This table collects calculated density of states near the Fermi level, band gap and formation energy for 17 crystals that contain scandium. The method throughout is PBEsol, and the program is SIESTA. The mean atomic mass is not a result of the calculations. It follows directly from the chemical formula.

| crystal | DOS within 0.2 eV of the Fermi level (states/eV per atom) | band gap (eV) | mean atomic mass (u) | formation energy (eV/atom) |
|---|---|---|---|---|
| ScWO4 (Cmmm) | 0.37 | 0.00 | 49 | -2.7881 |
| LaScNiO4 (I4mm) | 0.25 | 0.00 | 44 | -2.6150 |
| Sc2O (I4_1/amd) | 0.77 | 0.00 | 35 | -2.2136 |
| ScS (rock salt) | 0.50 | 0.00 | 39 | -2.1296 |
| Sc2CO (P-6m2) | 0.08 | 0.00 | 29 | -1.8994 |
| Sc3AlO (Pm-3m) | 0.63 | 0.00 | 36 | -1.5901 |
| ScRuBi2O6 (P4/mmm) | 0.38 | 0.00 | 66 | -1.5837 |
| ScAs (NiAs type) | 0.18 | 0.00 | 60 | -1.3670 |
| ScVAlC (P-6m2) | 0.50 | 0.00 | 34 | -0.5290 |
| ScAl3 (Cu3Au type) | 0.32 | 0.00 | 31 | -0.4786 |
| Sc2ZnSn (P4/mmm) | 0.56 | 0.00 | 69 | -0.4772 |
| La3Sc3Hg2C2 (P-4m2) | 0.75 | 0.00 | 98 | -0.3863 |
| ScInCu2 (Heusler) | 0.36 | 0.00 | 72 | -0.3251 |
| ScHfAl (P4/nmm) | 0.91 | 0.00 | 83 | -0.1943 |
| NaScSn (half-Heusler) | 0.23 | 0.00 | 62 | 0.1523 |
| Sc3Ta2 (P3m1) | 1.25 | 0.00 | 99 | 0.1979 |
| ScCd3C (Pm-3m) | 0.44 | 0.00 | 79 | 0.6935 |

Among these crystals the formation energy is highest for ScCd3C and lowest for ScWO4, with values of 0.6935 eV/atom and -2.7881 eV/atom. As a rule, crystals with a higher formation energy also have a higher mean atomic mass, though the tendency is not strict. ScAl3 and ScWO4 show an exception. The formation energy is higher for ScAl3 (-0.4786 eV/atom, against -2.7881 eV/atom for ScWO4), yet the mean atomic mass of ScAl3 is lower: 31 u against 49 u.